### Point defects in crystals that contain selenium, distance to the site's neighbours and density of states near the Fermi level

For each of 9 point defects in crystals that contain selenium, the table gives distance to the site's neighbours and density of states near the Fermi level. These are LDA results obtained with SIESTA.

| crystal | crystal structure | defect | mean distance to neighbours (Å) | DOS within 0.4 eV of the Fermi level (states/eV per atom) |
|---|---|---|---|---|
| ReMo3Se4S4 | Pm | 12.5% Br | 2.80 | 0.20 |
| HfTaW2Se8 | P-6m2 | 4.17% P | 2.49 | 0.34 |
| TiSnSe4 | – | 16.7% In, sheet | 2.73 | 0.33 |
| ZrSnSe2S2 | P2/m | 12.5% Cl, +3% biaxial strain in the (100) plane | 2.79 | 0.23 |
| PtSe2 | – | 25% Bi, sheet | 2.81 | 0.21 |
| NbSe2 | – | 12.5% P, sheet | 2.41 | 0.50 |
| NbW3SeS7 | P3m1 | 14.3% Sb | 2.90 | 0.33 |
| TaSe2 | CdI2 type | 11.1% Al, −3% biaxial strain in the (0001) plane | 2.49 | 0.47 |
| Cu3Se2 | P-42_1m | 12.5% Cl | 2.51 | 0.49 |

- The table shows a tendency toward a smaller distance to the site's neighbours in crystals with a higher density of states near the Fermi level.
- NbW3SeS7 with 14.3% Sb and ReMo3Se4S4 with 12.5% Br depart from this. The density of states near the Fermi level of NbW3SeS7 with 14.3% Sb is higher (0.33 states/eV per atom against 0.20 states/eV per atom), but its distance to the site's neighbours is larger (2.90 Å against 2.80 Å).
- The 3 crystals that contain sulfur have a mean distance to the site's neighbours of 2.83 Å, the others one of 2.57 Å.
- The distance to the site's neighbours of NbW3SeS7 with 14.3% Sb, 2.90 Å, is the largest in the table. That of NbSe2 with 12.5% P, 2.41 Å, is the smallest.